Crystals of three elements: elastic constant C13, elastic constant C44 and longitudinal speed of sound

The elastic constant C13, elastic constant C44 and longitudinal speed of sound of 6 crystals of three elements were calculated with VASP at the PBEsol level and are collected in the table.

| crystal | structure | C13 (GPa) | C44 (GPa) | longitudinal speed of sound (km/s) |
|---|---|---|---|---|
| Hf3TaB8 | P6/mmm | 160.21 | 271 | 7.2 |
| Hf3Ge3N8 | R-3m | 125.20 | 98 | 6.5 |
| Mg3Zn2Se5 | I4/mmm | 40.96 | 41 | 5.0 |
| CaCd2P2 | P-3m1 | 34.41 | 34 | 4.8 |
| Li6BiSb | R-3m | 0.63 | 22 | 3.9 |
| Pb3TeSe2 | P-3m1 | 39.39 | 47 | 3.3 |

The highest elastic constant C13 belongs to Hf3TaB8 (160.21 GPa), the lowest elastic constant C13 to Li6BiSb (0.63 GPa). Crystals with a higher elastic constant C44 tend to have a higher elastic constant C13 as well. One exception is Pb3TeSe2, whose elastic constant C44 of 47 GPa is higher than the 41 GPa of Mg3Zn2Se5, whilst its elastic constant C13, 39.39 GPa, is lower than 40.96 GPa.